# Computed mean nearest-neighbour distance and surface energy of films that contain chromium

For 10 films that contain chromium, the following table gives the mean nearest-neighbour distance and surface energy. These values come from calculations with PET-OMat-S, carried out in UPET.

| crystal | crystal structure | film | mean nearest-neighbour distance (Å) | surface energy (J/m²) |
|---|---|---|---|---|
| CrB2(10-11) | P6/mmm | 7.7 Å | 1.850 | 1.4 |
| Li2CrO3(010) | Cc | 12.7 Å | 1.861 | 0.8 |
| CrO2(100) | P4_2/mnm | 6.6 Å | 1.869 | 1.2 |
| TiCrO4(010) | Cmmm | 13.0 Å | 1.897 | 0.4 |
| Ti2CrN3(010) | Immm | 8.4 Å | 2.041 | 0.8 |
| Cr2Al(100) | I4/mmm | 5.8 Å | 2.401 | 2.6 |
| CrFe2(001) | Fmmm | 5.9 Å | 2.430 | 2.5 |
| TaCr2(10-10) | P6_3/mmc | 12.6 Å | 2.512 | 3.1 |
| CrTe(11-20) | NiAs type | 6.2 Å | 2.752 | 0.5 |
| CrGeTe2(001) | Pnnm | 4.1 Å | 2.760 | 0.2 |

The surface energy does not appear to follow the mean nearest-neighbour distance in any clear way for these crystals.